The 7 point defects in crystals that contain strontium below are listed with their distance to the site's neighbours, change in volume per atom and density of states near the Fermi level, computed by PBE in VASP.

```
crystal      crystal structure                      defect  mean distance to neighbours (Å)  change in volume (%)  DOS within 0.4 eV of the Fermi level (states/eV per atom)
Sr5Ca3                  I4/mmm  La-doped, cell of 32 atoms                            4.098                -0.408                                                      1.340
Sr2Zr2GaIr4               C2/m                    16.7% Hf                            2.775                -0.132                                                      0.592
Sr2InPd2                  C2/c                    8.33% Ag                            2.863                 0.951                                                      0.496
Sr2Co2O5                P4/mmm                      25% Mn                            1.888                 1.189                                                      0.489
SrPd2As2                I4/mmm                      10% Ag                            2.676                 0.757                                                      0.413
SrAg5                   P6/mmm                       25% K                            3.602                 0.404                                                      0.338
Sr2TiNbO6               P4/mmm                    8.33% As                            2.369                 8.194                                                      0.173
```

A larger change in volume per atom mostly goes with a smaller distance to the site's neighbours in these crystals. The trend does not hold for Sr2InPd2 with 8.33% Ag relative to Sr2Zr2GaIr4 with 16.7% Hf: change in volume per atom 0.951 % against -0.132 %, distance to the site's neighbours 2.863 Å against 2.775 Å. The crystal with the larger change in volume per atom thus has the larger distance to the site's neighbours. The change in volume per atom is largest for Sr2TiNbO6 with 8.33% As and smallest for La-doped Sr5Ca3, at 8.194 % and -0.408 % respectively.